Single layers that contain sulfur: density of states near the Fermi level and work function

The table below lists the density of states near the Fermi level and work function of 16 single layers that contain sulfur, all calculated with PBE in GPAW. All calculations start from structures that were relaxed with PBEsol in a previous step.

```
crystal	DOS within 0.2 eV of the Fermi level (states/eV per atom)	work function (eV)
TiVS4	0.559	5.563
TiSnS4	0.134	6.251
TaNbSe2S2	0.514	4.968
NbWTe3S	0.816	4.950
Zr3VS8	0.362	5.861
Hf2TiMoS8	0.496	5.743
Pt2WS6	0.624	4.984
ReMoS4	0.501	4.469
Hf3VS8	0.346	5.873
TaWS4	0.410	5.827
ZrVS4	0.499	5.770
HfVS4	0.439	5.802
MoSnS4	0.409	5.694
NbWS4	0.446	5.958
FeRuCS	0.908	5.027
WMo3S12	0.349	5.335
```

- On the whole, the work function falls as the density of states near the Fermi level rises: where the density of states near the Fermi level is higher, the work function is usually smaller.
- Not every pair follows the trend. Compare NbWS4 and WMo3S12: the density of states near the Fermi level is 0.446 states/eV per atom for NbWS4 and 0.349 states/eV per atom for WMo3S12, while the work function is 5.958 eV and 5.335 eV, so here the work function is larger for the crystal whose density of states near the Fermi level is higher.
- Of all the crystals here, FeRuCS has the highest density of states near the Fermi level (0.908 states/eV per atom), while TiSnS4 has the lowest (0.134 states/eV per atom).
- In density of states near the Fermi level, ReMoS4 and ZrVS4 hardly differ (0.501 states/eV per atom against 0.499 states/eV per atom). In work function, however, they do: 4.469 eV for ReMoS4, 5.770 eV for ZrVS4.